For 13 crystals that contain strontium the table gives formation energies. The numbers were calculated with r2SCAN, run in GPAW 26.7.0. Mean atomic mass is read off the composition, so it is not a result of the runs.

| crystal | structure | formation energy (eV/atom) | mean atomic mass (u) |
|---|---|---|---|
| SrTiZnNi2 | Amm2 | 0.03 | 64 |
| SrNb2C2 | P2/m | −0.04 | 59 |
| SrBi2S6 | P-31m | −0.42 | 78 |
| Sr4AlGa3Si4H4 | P3m1 | −0.50 | 44 |
| SrB6 | Pm-3m | −0.52 | 22 |
| Sr2FeH6 | Fm-3m | −0.58 | 26 |
| SrPd2BiP | I4mm | −0.70 | 108 |
| Cs2Sr8Si3S5 | Fmm2 | −1.12 | 67 |
| Sr3HfPb2O9 | Cmmm | −2.43 | 67 |
| SrAl2PbO6 | R32 | −2.50 | 44 |
| Sr3VPO8 | R3m | −3.10 | 36 |
| SrZrAl2O6 | R32 | −3.27 | 33 |
| SrHfO3 | Pnma | −3.65 | 63 |

- The formation energy spans from SrHfO3, at −3.65 eV/atom, to SrTiZnNi2, at 0.03 eV/atom.
- There is no clear pattern between formation energy and mean atomic mass across these crystals.
- The mean formation energy is −2.99 eV/atom for the 5 crystals that contain oxygen and −0.48 eV/atom for all the others.